This table collects r2SCAN results for the band gap and net spin moment per atom of 6 crystals of three elements. I performed the calculations with VASP 6.6.1. The mean atomic mass in the table is not a result of the calculations but follows directly from each formula.

| crystal | structure | mean atomic mass (u) | band gap (eV) | net moment per atom (μB) |
|---|---|---|---|---|
| Na2MnF6 | Fm-3m | 23.88 | 3.404 | 0.3 |
| TaCrO4 | I4_1md | 49.49 | 1.916 | 0.5 |
| VSiO4 | I4_1md | 23.84 | 1.079 | 0.2 |
| TmNiP | half-Heusler | 86.20 | 0.000 | 0.6 |
| Co2PdGe | Heusler | 74.23 | 0.000 | 0.8 |
| MnFeSb | P-62m | 77.51 | 0.000 | 1.9 |

A larger net spin moment per atom mostly goes along with a smaller band gap in this set. An exception: Na2MnF6 has a larger net spin moment per atom than VSiO4 (0.3 μB against 0.2 μB), yet its band gap of 3.404 eV is larger than the 1.079 eV of VSiO4.